### Calculated density of states near the Fermi level, substitution energy and distance to the site's neighbours of point defects in crystals that contain silver

Consider the following 6 point defects in crystals that contain silver. Their density of states near the Fermi level, substitution energy and distance to the site's neighbours were calculated using the unnamed plane-wave code at the PBEsol level, and the results are given in the table.

| crystal | crystal structure | defect | DOS within 0.4 eV of the Fermi level (states/eV per atom) | substitution energy (eV) | mean distance to neighbours (Å) |
|---|---|---|---|---|---|
| YMgAg | P-62m | Sr-doped, cell of 27 atoms | 0.833 | 0.42 | 3.33 |
| LaAg2 | Imma | Mg-doped, cell of 24 atoms | 0.793 | 0.19 | 3.15 |
| Hf2AgSb3 | P-4m2 | Y-doped, cell of 24 atoms | 0.481 | −0.79 | 3.09 |
| In2Ag9Sn | P2/m | Cu-doped, cell of 24 atoms | 0.295 | 0.34 | 2.89 |
| CuAg5Sn2 | Pm | Sb-doped, cell of 32 atoms | 0.271 | 0.32 | 2.94 |
| NaAg2 | P6/mmm | In-doped, cell of 27 atoms | 0.269 | −0.38 | 3.03 |

As a general tendency, where the distance to the site's neighbours is larger, the density of states near the Fermi level is higher too. This does not hold for every pair. Although the distance to the site's neighbours of In-doped NaAg2 (3.03 Å) is larger than that of Cu-doped In2Ag9Sn (2.89 Å), the density of states near the Fermi level of In-doped NaAg2 is lower: 0.269 states/eV per atom against 0.295 states/eV per atom.